### Exercise: comparing distance to the site's neighbours and change in volume per atom across point defects in crystals that contain indium

The values in the table are not measured but calculated: distance to the site's neighbours and change in volume per atom for 10 point defects in crystals that contain indium, obtained with r2SCAN in the unnamed code.

```
crystal,crystal structure,defect,mean distance to neighbours (Å),change in volume (%)
InCdSbS,R3m,"Ag-doped, cell of 28 atoms",2.69,-1.286
In2Pt,antifluorite,6.25% Ga,2.68,-1.200
Ga5InBAs7,R3m,5% Be,2.28,-1.171
InSn,CsCl type,"Ge-doped, cell of 32 atoms",2.97,-0.505
AlGa2In3N6,Cm,"Cd-doped, cell of 36 atoms",2.19,0.181
In4Sb3As,P-43m,"Pb-doped, cell of 32 atoms",2.92,1.215
In2SbAs,P-4m2,"Sn-doped, cell of 32 atoms",2.79,1.250
InCuTe2,I-42d,25% Bi,2.76,1.453
InN,wurtzite,12.5% Pb,2.25,2.765
YSc2InN4,I-4m2,"Se-doped, cell of 32 atoms",2.55,4.779
```

- In this set, no crystal has a distance to the site's neighbours above that of Ge-doped InSn (2.97 Å), and none has one below that of Cd-doped AlGa2In3N6 (2.19 Å).
- In this table, the change in volume per atom and the distance to the site's neighbours show no clear relation.
- Of the crystals in the table, 3 contain nitrogen. Their mean distance to the site's neighbours is 2.33 Å, compared with 2.73 Å for all the others.